### Crystals of space group R3m that contain sulfur: formation energies

None of the values below were measured. The formation energies of these 8 crystals of space group R3m that contain sulfur were calculated with LDA in VASP 6.6.1. Mean atomic mass comes straight from the formula rather than from the calculations.

| crystal | mean atomic mass (u) | formation energy (eV/atom) |
|---|---|---|
| Sn4SeS7 | 64.9 | −0.4818 |
| BeCd3Hg3S7 | 83.7 | −0.4942 |
| In4TeSe2S | 97.1 | −0.4340 |
| MgSnTeS | 75.7 | −0.7292 |
| Ga4TeSe2S | 74.6 | −0.4880 |
| Al4TeSe2S | 53.2 | −0.6180 |
| NbSeS | 68.0 | −1.0634 |
| Ga2CS | 45.9 | −0.0981 |

Looking at formation energy alone, Ga2CS leads with −0.0981 eV/atom, and NbSeS trails with −1.0634 eV/atom. Set side by side, the formation energies and mean atomic masses in the table do not follow each other in any obvious way. In the series Al4TeSe2S −0.6180 eV/atom, Ga4TeSe2S −0.4880 eV/atom, In4TeSe2S −0.4340 eV/atom, only one element changes, moving down its group, and the formation energy grows every time.